### Table of energy above the bulk and work function for sheets that contain sulfur

Listed here are energy above the bulk and work function for 13 sheets that contain sulfur. They were obtained from calculations with VASP 6.6.1 at the rev-vdW-DF2 level.

| crystal | form | energy above the bulk (J/m²) | work function (eV) |
|---|---|---|---|
| NbS2 | 2 layers | 0.410 | 6.296 |
| VS2 | 3 layers | 0.417 | 6.191 |
| VWMoS6 | single layer | 0.434 | 5.968 |
| VSbS4 | 3 layers | 0.290 | 5.878 |
| NbW3Se4S4 | single layer | 0.407 | 5.705 |
| MnNiP2S6 | 2 layers | 0.311 | 5.365 |
| Hf2TeSeS2 | single layer | 0.312 | 5.060 |
| HfTeS | single layer | 0.283 | 5.059 |
| CoPS3 | single layer | 0.335 | 4.930 |
| CoC2S2N2 | 2 layers | 0.269 | 4.821 |
| Ga2NiS4 | single layer | 0.269 | 4.544 |
| ReWMoS6 | 2 layers | 0.420 | 4.449 |
| ReWMo2S8 | 2 layers | 0.423 | 4.333 |

Within this set, the energy above the bulk does not follow the work function in any evident way. A mean energy above the bulk of 0.421 J/m² is found for the 4 crystals that contain tungsten, and one of 0.322 J/m² for the rest.